# Densities computed for a set of crystals of space group P6_3/mmc

Below are the densities of 7 crystals of space group P6_3/mmc. They were calculated with VASP 6.6.1, using PBEsol+D3(BJ). The mean atomic mass was not a result of the calculations. It followed directly from the formula.

```
crystal,density (g/cm³),mean atomic mass (u)
Re,21.7,186.2
Li,0.6,6.9
Ge,5.4,72.6
Ti2AlC,4.2,33.7
MoTe2,8.6,117.0
MoS2,5.4,53.4
Na3Bi,4.1,69.5
```

At 21.7 g/cm³, Re showed the highest density of the table. Li showed the lowest density, at 0.6 g/cm³. A higher mean atomic mass generally went together with a higher density. One exception was Na3Bi: its mean atomic mass was higher than that of Ti2AlC (69.5 u against 33.7 u), yet its density was lower (4.1 g/cm³ against 4.2 g/cm³). The lower density of Na3Bi compared with Ti2AlC, despite its heavier atoms, came from its larger volume per atom: 28.4 Å³ against 13.2 Å³.